Using VASP with LDA, we calculated the outward shift of the neighbours, density of states near the Fermi level and maximum shift of a host atom of 12 carbon vacancies. The table summarises these values.

```
crystal    crystal structure                                               defect  mean outward shift of neighbours (Å)  DOS within 0.4 eV of the Fermi level (states/eV per atom)  max. shift of a host atom (Å)
ScZr2C3               I4/mmm  C vacancy (next to 4 Sc and 2 Zr), cell of 29 atoms                                   0.1                                                        0.3                           0.14
Ti2CN                   R-3m                          C vacancy, cell of 27 atoms                                   0.1                                                        0.3                           0.10
TaNbC2                  R-3m                          C vacancy, cell of 27 atoms                                   0.1                                                        0.4                           0.10
HfNbCN                   R3m                          C vacancy, cell of 27 atoms                                   0.1                                                        0.4                           0.10
HfTi2CN2               P-3m1                          C vacancy, cell of 23 atoms                                   0.1                                                        0.3                           0.09
ZrHfAl4C5                R3m            C vacancy (site 5 of 5), cell of 32 atoms                                   0.1                                                        0.1                           0.48
Ta3Nb2C5                C2/m            C vacancy (site 1 of 3), cell of 29 atoms                                   0.1                                                        0.3                           0.09
HfC                rock salt                          C vacancy, cell of 31 atoms                                   0.1                                                        0.2                           0.07
TaNbC                   P2/m  C vacancy (next to 4 Nb and 2 Ta), cell of 23 atoms                                   0.0                                                        0.6                           0.08
Nb3CN2                   R32                          C vacancy, cell of 23 atoms                                   0.0                                                        0.3                           0.02
LuNi2B2C              I4/mmm                          C vacancy, cell of 29 atoms                                   0.0                                                        0.4                           0.07
TaNbCN                   R3m                          C vacancy, cell of 27 atoms                                   0.0                                                        0.3                           0.06
```

Crystals with a larger maximum shift of a host atom mostly have a larger outward shift of the neighbours as well, although this is a tendency rather than a strict rule. Compare the C vacancy in TaNbC with the C vacancy in HfC. Although the maximum shift of a host atom of the C vacancy in TaNbC (0.08 Å) is larger than that of the C vacancy in HfC (0.07 Å), the outward shift of the neighbours of the C vacancy in TaNbC (0.0 Å) is smaller than that of the C vacancy in HfC (0.1 Å). For the 4 crystals that contain hafnium, the mean maximum shift of a host atom comes to 0.18 Å. The remaining crystals average 0.08 Å.